For 11 crystals of three elements, I calculated the effective electron mass, minimum direct gap and effective hole mass with TPSS, using VASP. The values are collected below. Before these calculations, the structures were relaxed with a different method, PBE+D3(BJ).

```
crystal         electron mass (mₑ)  minimum direct gap (eV)  hole mass (mₑ)
In4Se3S (P3m1)               0.096                    0.536           0.174
Al2TeSe (R3m)                0.377                    1.670           0.361
MoSeS (P6_3mc)               0.533                    1.603           0.770
WSeS (P6_3mc)                0.468                    1.735           0.705
Al4Se3S (P3m1)               0.742                    2.562           0.489
TiSnS4 (P-3m1)               0.670                    0.582           0.653
GaInSe2 (R3m)                0.086                    0.481           0.157
InSbS3 (C2/m)                0.375                    1.330           0.698
InSbS3 (R3m)                 0.259                    0.846           0.678
BiSbS3 (C2/m)                0.215                    0.642           1.835
HfPtS4 (P2/m)                0.433                    0.996           0.570
```

The largest minimum direct gap in the table belongs to Al4Se3S (2.562 eV), and the smallest to GaInSe2 (0.481 eV). As a rule, though not without exceptions, a larger effective electron mass goes together with a larger minimum direct gap in this table. One departure from the trend: TiSnS4 has a larger effective electron mass than Al2TeSe (0.670 mₑ versus 0.377 mₑ), while its minimum direct gap is smaller (0.582 eV versus 1.670 eV). Averaged over the 4 crystals that contain indium, the minimum direct gap is 0.798 eV. For the rest of the table the mean is 1.399 eV.